### Crystals of space group Pm-3m: bulk modulus and mean nearest-neighbour distance

The rows hold 8 crystals of space group Pm-3m. Their bulk modulus and mean nearest-neighbour distance are calculated values, obtained with PET-OMat-S in UPET 0.3.1. The mean atomic mass was not computed. It is read off the chemical formula.

| crystal | bulk modulus (GPa) | mean nearest-neighbour distance (Å) | mean atomic mass (u) |
|---|---|---|---|
| Lu3TlC | 85 | 2.5875 | 148 |
| Sn | 47 | 3.0874 | 119 |
| ScHfCo2 | 125 | 2.6983 | 85 |
| Zr3TaC4 | 239 | 2.3215 | 63 |
| MnAlCo2 | 186 | 2.4500 | 50 |
| NbV3C4 | 271 | 2.1338 | 37 |
| Ti4C3N | 251 | 2.1565 | 30 |
| Li8SeS3 | 38 | 2.4912 | 19 |

- Crystals with a higher bulk modulus tend to have a smaller mean nearest-neighbour distance.
- Exceptions exist. Take ScHfCo2: its bulk modulus, 125 GPa, is higher than that of Li8SeS3, 38 GPa. Yet its mean nearest-neighbour distance, 2.6983 Å, is larger than that of Li8SeS3, 2.4912 Å.
- The 4 crystals that contain carbon have a mean bulk modulus of 212 GPa. The others average 99 GPa.